Surface energy and mean nearest-neighbour distance for films with (110) faces

Calculated values of surface energy and mean nearest-neighbour distance are reported here for 11 films with (110) faces. They were obtained with UPET at the PET-MAD-S 1.6 level.

| crystal | crystal structure | film | surface energy (J/m²) | mean nearest-neighbour distance (Å) |
|---|---|---|---|---|
| KI(110) | CsCl type | 12.3 Å | 0.16 | 3.658 |
| Sn(110) | I4_1/amd | 8.4 Å | 0.55 | 2.974 |
| Hf2Au(110) | I4/mmm | 9.1 Å | 2.08 | 2.909 |
| Li2MgCd(110) | Heusler | 7.1 Å | 0.71 | 2.799 |
| CuTe(110) | rock salt | 7.6 Å | 0.46 | 2.615 |
| WSiGe(110) | I4mm | 9.3 Å | 1.76 | 2.569 |
| Hf3TiC4(110) | P4/mmm | 11.4 Å | 1.80 | 2.212 |
| HfTi2N3(110) | I4/mmm | 4.3 Å | 1.54 | 2.099 |
| YVO4(110) | I4_1/amd | 7.5 Å | 0.93 | 1.802 |
| SiO2(110) | rutile | 14.8 Å | 1.38 | 1.735 |
| NaNO2(110) | Imm2 | 5.9 Å | 0.17 | 1.528 |

No clear relation between the surface energy and the mean nearest-neighbour distance is apparent in this table. Averaged over the 3 crystals that contain hafnium, the surface energy is 1.81 J/m². For the other crystals the average is 0.77 J/m². The surface energy ranges from 0.16 J/m² for KI(110) to 2.08 J/m² for Hf2Au(110).